**Mean nearest-neighbour distance and minimum direct gap of single layers**

Here we look at 10 single layers. For each one, rev-vdW-DF2 calculations in VASP gave the mean nearest-neighbour distance and minimum direct gap shown in the table.

```
crystal      mean nearest-neighbour distance (Å)  minimum direct gap (eV)
SnBi2Te2Se2                               2.9693                    0.433
Ge2Sb2S5                                  2.6884                    0.751
Sn3Se4S2                                  2.6526                    0.780
Ga2TeSe                                   2.5203                    1.160
Mg2Al2Se5                                 2.4748                    1.319
Bi2S3                                     2.7881                    1.488
Mo4Se7S                                   2.4923                    1.509
WMoSe2S2                                  2.4537                    1.630
Ga3InSe4                                  2.4977                    1.804
BaSnF4                                    2.3453                    4.485
```

Crystals with a larger minimum direct gap mostly have a smaller mean nearest-neighbour distance. Not every pair follows this. For Bi2S3 and Sn3Se4S2 the minimum direct gap is 1.488 eV and 0.780 eV, and the mean nearest-neighbour distance is 2.7881 Å and 2.6526 Å, so Bi2S3 has the larger minimum direct gap but the larger mean nearest-neighbour distance. Start with the extremes: the mean nearest-neighbour distance is largest for SnBi2Te2Se2, at 2.9693 Å, and smallest for BaSnF4, at 2.3453 Å.